We calculated the band gap on the k-point mesh and maximum atomic spin moment of 9 crystals that contain strontium at the r2SCAN level with VASP. The values are listed in the table below. Prior to these calculations, the geometries were optimised with PBE+U. Zero stands for any gap under 0.1 eV. Unlike the other columns, the mean atomic mass is obtained from the formula alone and not from the calculations.

```
crystal,mean atomic mass (u),gap on the k-point mesh (eV),max. spin moment of an atom (μB)
Sr5V2BiO10 (Cm),50.5,0.00,1.6
SrMnCuF6 (P-31c),35.6,0.00,4.5
Sr2LiMn3O6 (Fmmm),36.9,0.22,3.2
Sr2HfVO6 (P-1),50.1,0.39,0.9
SrV4O10 (P-1),30.1,0.84,0.9
SrMn3NiO8 (R-3m),33.8,1.04,3.0
SrNiCO4 (Ccc2),31.8,1.64,1.6
Sr2Al3NiO8 (P2_1),31.6,1.67,2.0
Sr4MnO6 (R-3c),45.6,2.34,2.9
```

The mean maximum atomic spin moment is 3.4 μB for the 4 crystals that contain manganese and 1.4 μB for those that do not. Within this set, the maximum atomic spin moment shows no systematic dependence on the band gap on the k-point mesh.